# Comparison of crystals of space group R-3m by density and volume per atom

Listed are 10 crystals of space group R-3m together with their density and volume per atom. The numbers come from calculations with MACE-MPA-0, run in MACE 0.3.16. Keep in mind that the mean atomic mass is simply worked out from the formula and is not an output of the calculations.

| crystal | mean atomic mass (u) | density (g/cm³) | volume per atom (Å³) |
|---|---|---|---|
| Sc3InN4 | 38 | 5.4 | 11.851 |
| Ba3P2O8 | 46 | 5.0 | 15.225 |
| NbAl | 60 | 5.7 | 17.586 |
| ZnNi4 | 60 | 8.8 | 11.374 |
| Ba3Ta2O8 | 69 | 6.3 | 18.422 |
| Zn6Sb3As | 83 | 5.5 | 24.912 |
| Gd2C | 109 | 7.6 | 23.700 |
| Ta3Al | 142 | 13.6 | 17.351 |
| HfSn | 149 | 11.0 | 22.524 |
| CdHg | 156 | 10.5 | 24.821 |

At 24.912 Å³, Zn6Sb3As tops the table in volume per atom, while ZnNi4 sits at the bottom with 11.374 Å³. As a rough rule in this set, the higher the mean atomic mass, the larger the volume per atom, with some pairs breaking the pattern. There are exceptions, HfSn among them. Its mean atomic mass (149 u) is higher than that of Zn6Sb3As (83 u), while its volume per atom (22.524 Å³) is smaller than that of Zn6Sb3As (24.912 Å³).